This entry collects volume per atom and bulk modulus for 7 crystals of two elements. The values come from PET-OMat-S+D3(BJ) calculations carried out in UPET.

| crystal | structure | volume per atom (Å³) | bulk modulus (GPa) |
|---|---|---|---|
| MgS | wurtzite | 22.2 | 59.95 |
| AlCl3 | R-3c | 20.0 | 44.47 |
| In2S3 | P-3m1 | 22.3 | 40.55 |
| Sb2Te3 | Pnma | 31.8 | 28.11 |
| BaCl2 | CdI2 type | 36.9 | 16.01 |
| TiCl4 | P2/c | 24.9 | 12.97 |
| SnBr4 | P-43m | 37.0 | 6.12 |

As a rule, though not always, a larger volume per atom comes with a lower bulk modulus. Compare MgS and AlCl3: the volume per atom is larger for MgS (22.2 Å³ as opposed to 20.0 Å³), yet the bulk modulus of MgS is higher, at 59.95 GPa against 44.47 GPa. In terms of bulk modulus, MgS comes top with 59.95 GPa and SnBr4 bottom with 6.12 GPa.